The table that follows gives calculated values of distance to the site's neighbours and maximum gap near the Fermi level for 6 point defects in crystals that contain boron. All calculations were run in VASP with PBE+D3(BJ).

```
crystal   crystal structure                                         defect  mean distance to neighbours (Å)  max. gap near the Fermi level (eV)
B3PN2                   R32                      O-doped, cell of 36 atoms                           1.4744                                1.36
ScB3N4                 Imm2                                       8.33% Si                           1.6941                                0.35
BN                    I-4m2  25% Si, −2% biaxial strain in the (001) plane                           1.6998                                3.10
AlBPN                 P-6m2                     Ge-doped, cell of 36 atoms                           1.8292                                0.78
GaB3P2N2                 Cm                      S-doped, cell of 32 atoms                           1.9021                                0.46
AlBN2                    Cm                                       16.7% Zn                           1.9496                                3.02
```

Within this set, AlBN2 with 16.7% Zn shows the largest distance to the site's neighbours and O-doped B3PN2 the smallest. In this set, knowing the maximum gap near the Fermi level of a crystal says little about its distance to the site's neighbours.